Here are 7 crystals of four elements. We calculated their band gaps with r2SCAN, using VASP 6.6.1. We didn't relax the structures in this step. They'd been relaxed with PBEsol before. The mean atomic mass is here for reference. It's fixed by the formula, not computed.

| crystal | mean atomic mass (u) | band gap (eV) |
|---|---|---|
| Mg2CdAsP (Pmm2) | 53 | 0.0 |
| GeSnTeS (R3m) | 88 | 0.2 |
| ZrHf2GeO8 (Pmm2) | 54 | 1.6 |
| LuAl2InO6 (Cm) | 44 | 3.8 |
| Ca2TiNbSe6 (P-3m1) | 69 | 0.0 |
| KTi2AlO6 (Amm2) | 26 | 3.5 |
| CoNi2Ir3Si3 (I-4m2) | 93 | 0.0 |

Now group them. Crystals that contain oxygen: 3 of them, mean band gap 3.0 eV. All the others: mean band gap 0.1 eV. Put the band gap next to the mean atomic mass. Mostly, when one goes up, the other goes down. The trend isn't perfect. Compare GeSnTeS with Mg2CdAsP. Band gap: 0.2 eV and 0.0 eV. Mean atomic mass: 88 u and 53 u. So GeSnTeS has the larger band gap, but its mean atomic mass is higher.